**Crystals that contain lutetium, volume per atom, band gap and density from calculation**

Calculations with PBE in CP2K give the volume per atom, band gap and density of the 14 crystals that contain lutetium shown in the table. The column for mean atomic mass reflects the formula alone, not the calculations.

```
crystal    structure  mean atomic mass (u)  volume per atom (Å³)  band gap (eV)  density (g/cm³)
LuCu2Si2      I4/mmm                  71.6                15.477          0.000              7.7
LaLuS2        P4/mmm                  94.5                22.799          0.000              6.9
Lu2Mg            R32                 124.7                27.477          0.000              7.5
LuAl2BiO6      Fm-3m                  53.4                10.541          2.041              8.4
La2LuInO6         R3                  66.4                15.788          3.181              7.0
LaLuSc2O6         Pm                  50.0                13.654          3.227              6.1
Lu2InPd2      P4/mbm                 135.5                21.443          0.000             10.5
Lu2TaNbO8      I-4m2                  62.6                14.353          4.198              7.2
KLuTeS           R3m                  93.4                29.762          1.274              5.2
LuNbC2          R-3m                  73.0                12.546          0.000              9.7
Lu2Y2S3O3         C2                  67.2                20.188          3.026              5.5
La2LuAlO6         R3                  57.6                14.274          4.053              6.7
LuS        NiAs type                 103.5                19.890          0.000              8.6
LuBO3           R-3c                  46.8                11.600          5.074              6.7
```

Of the crystals listed, KLuTeS has the largest volume per atom (29.762 Å³) and LuAl2BiO6 the smallest volume per atom (10.541 Å³). Volume per atom and mean atomic mass tend to rise together, a larger volume per atom mostly going with a higher mean atomic mass. The tendency does not hold for La2LuInO6 and LuNbC2: the volume per atom of La2LuInO6 is larger (15.788 Å³ against 12.546 Å³), while its mean atomic mass is lower (66.4 u against 73.0 u). The tendency likewise fails for KLuTeS and Lu2InPd2, since KLuTeS combines the larger volume per atom, 29.762 Å³ against 21.443 Å³, with a lower mean atomic mass, 93.4 u against 135.5 u. The volume per atom of Lu2Y2S3O3 (20.188 Å³) is close to that of LuS (19.890 Å³), while the mean atomic mass is 67.2 u and 103.5 u respectively.

With PBE, volumes usually come out slightly too large and densities correspondingly slightly too low.